Density and volume per atom of crystals that contain vanadium

We calculated the density and volume per atom of 12 crystals that contain vanadium with TPSS, using VASP, and list them in the table. The mean atomic mass listed here follows from the formula and is not an outcome of the calculations.

```
crystal,structure,density (g/cm³),mean atomic mass (u),volume per atom (Å³)
VWGe2,Pmm2,10.600,95.01,14.88
HfV2,cubic Laves,9.789,93.46,15.85
VW3Si4Ge4,Imm2,9.902,83.78,14.05
VFeSb,half-Heusler,8.004,76.18,15.80
Ta3Nb2VN6,P31m,10.526,71.97,11.35
VMn,CsCl type,7.593,52.94,11.58
VAlFe2,Heusler,6.942,47.40,11.34
Ti2NbVN4,R3m,6.353,36.95,9.66
VSi2,P6_422,4.757,35.70,12.46
VN,wurtzite,5.028,32.47,10.72
VN,rock salt,6.208,32.47,8.69
VO2,P4_2/mnm,4.668,27.65,9.83
```

Among these crystals, VO2 has the lowest density, 4.668 g/cm³, and VWGe2 the highest, 10.600 g/cm³. Crystals with a higher density tend to have a higher mean atomic mass as well.

One exception is Ta3Nb2VN6, which has a higher density than HfV2 (10.526 g/cm³ against 9.789 g/cm³) but a lower mean atomic mass (71.97 u against 93.46 u). Comparing HfV2 with Ta3Nb2VN6, the heavier atoms of HfV2 would by themselves raise its density, but they occupy more room, 15.85 Å³ per atom against 11.35 Å³. As density is the mean atomic mass over the volume per atom, this difference in volume is what makes HfV2 the less dense of the two.